## Defect formation energy and maximum shift of a host atom of point defects in crystals that contain titanium

Each row of the table is one of 10 point defects in crystals that contain titanium. The columns hold defect formation energy and maximum shift of a host atom. These were obtained from calculations with rVV10 in the unnamed plane-wave code.

| crystal | crystal structure | defect | defect formation energy (eV) | max. shift of a host atom (Å) |
|---|---|---|---|---|
| TiSnSeS3 | P3m1 | Ti-on-Sn antisite (next to 6 S), cell of 36 atoms | −2.381 | 0.165 |
| Hf4TiSe10 | P-3m1 | Se vacancy (site 5 of 5), cell of 44 atoms | 3.446 | 0.332 |
| Zr3TiSe3S5 | P3m1 | Zr vacancy (site 2 of 3), cell of 35 atoms | 6.271 | 1.431 |
| Zr2TiSe4S2 | P3m1 | Zr vacancy (next to 3 S and 3 Se), cell of 35 atoms | 6.059 | 1.102 |
| TiWMo2Te8 | Imm2 | Te vacancy (site 3 of 4), cell of 23 atoms | 2.852 | 0.077 |
| TiNb2PtS8 | P3m1 | S interstitial, cell of 37 atoms | 1.411 | 0.513 |
| TiPt2SnSe8 | P3m1 | Ti-on-Pt antisite (site 1 of 2), cell of 36 atoms | −1.442 | 0.099 |
| HfTiGe2Te8 | Cm | Ge vacancy (next to 3 Te and 1 Ti), cell of 35 atoms | 1.258 | 0.240 |
| TiSe2 | P6_3mc | Cu interstitial, cell of 25 atoms | 0.244 | 0.188 |
| TiMnSe3 | Cm | Ti vacancy, cell of 29 atoms | 2.419 | 0.681 |

For the Zr vacancy in Zr3TiSe3S5, the maximum shift of a host atom is 1.431 Å. No other crystal in the table reaches this value. At the other end, the Te vacancy in TiWMo2Te8 has the smallest maximum shift of a host atom, 0.077 Å. Crystals with a higher defect formation energy mostly have a larger maximum shift of a host atom as well.

Compare the Te vacancy in TiWMo2Te8 with the Ge vacancy in HfTiGe2Te8. The defect formation energy is 2.852 eV for the Te vacancy in TiWMo2Te8 and 1.258 eV for the Ge vacancy in HfTiGe2Te8, so it is higher for the Te vacancy in TiWMo2Te8. The maximum shift of a host atom is 0.077 Å for the Te vacancy in TiWMo2Te8 and 0.240 Å for the Ge vacancy in HfTiGe2Te8, which is smaller for the Te vacancy in TiWMo2Te8. The mean maximum shift of a host atom is 0.803 Å for the 4 crystals that contain sulfur and 0.270 Å for all others.

All defects are treated as neutral. The defect energies assume that atoms are exchanged with the pure elements.